The table lists the ionisation energy, electron affinity and band gap of 17 single layers, calculated with HSE06@PBE in GPAW. The calculations use geometries relaxed earlier with PBEsol.

| crystal | ionisation energy (eV) | electron affinity (eV) | band gap (eV) |
|---|---|---|---|
| In2Cd2O5 | 8.9 | 6.8 | 2.038 |
| CdGeCl6 | 8.7 | 4.6 | 4.038 |
| PbSO4 | 8.2 | 2.9 | 5.341 |
| BiBr3 | 7.7 | 3.9 | 3.810 |
| YBiCl2O2 | 7.6 | 2.7 | 4.966 |
| ZnSiBr6 | 7.6 | 4.0 | 3.618 |
| AlHO2 | 7.0 | 1.1 | 5.918 |
| GeBr2 | 6.9 | 3.7 | 3.148 |
| Zr2Se3S | 6.8 | 5.2 | 1.641 |
| W3MoO8 | 6.8 | 4.7 | 2.073 |
| PbI2 | 6.7 | 3.5 | 3.193 |
| SnI2 | 6.1 | 3.5 | 2.639 |
| GeI2 | 6.1 | 3.3 | 2.804 |
| In3Te2S | 6.0 | 3.6 | 2.494 |
| Bi5SbSe9 | 6.0 | 4.8 | 1.202 |
| PbPSe3 | 5.9 | 3.8 | 2.148 |
| SrBiS2F | 5.3 | 4.2 | 1.155 |

- Ranked by electron affinity, the crystals largely fall in the reverse order in band gap, but the match is not exact.
- One exception is CdGeCl6 compared with SnI2. Its electron affinity of 4.6 eV exceeds the 3.5 eV of SnI2, while its band gap of 4.038 eV is larger than the 2.639 eV of SnI2.
- Splitting the table, the 3 crystals that contain selenium give a mean band gap of 1.664 eV and the others a mean of 3.374 eV.
- The band gap ranges from 1.155 eV for SrBiS2F to 5.918 eV for AlHO2.